# Computed effective electron mass and mean nearest-neighbour distance across crystals that contain magnesium

For 10 crystals that contain magnesium, I calculated effective electron mass and mean nearest-neighbour distance with PBE+D3(BJ) in SIESTA, and the table collects them.

| crystal | electron mass (mₑ) | mean nearest-neighbour distance (Å) |
|---|---|---|
| Mg2PCl (R3m) | 0.190 | 2.48 |
| Mg4H5F3 (Imm2) | 0.533 | 1.95 |
| MgSnO2 (P2_1/m) | 0.660 | 2.06 |
| MgCl2 (R-3m) | 0.359 | 2.52 |
| MgZnCdS2O (Cmc2_1) | 0.193 | 2.23 |
| MgZnO2 (P-4m2) | 0.257 | 1.98 |
| MgF2 (Pbcn) | 0.517 | 1.99 |
| Mg2SbCl (R3m) | 0.322 | 2.68 |
| CaMg2Bi2 (P-3m1) | 0.046 | 2.99 |
| MgTe (wurtzite) | 0.181 | 2.79 |

Of all entries, MgSnO2 shows the largest effective electron mass, 0.660 mₑ, and CaMg2Bi2 the smallest, 0.046 mₑ. In general, a larger effective electron mass goes with a smaller mean nearest-neighbour distance in this table. An exception shows up with MgSnO2, whose effective electron mass of 0.660 mₑ is larger than that of MgZnO2 (0.257 mₑ). Its mean nearest-neighbour distance, 2.06 Å, is nonetheless larger than the 1.98 Å of MgZnO2.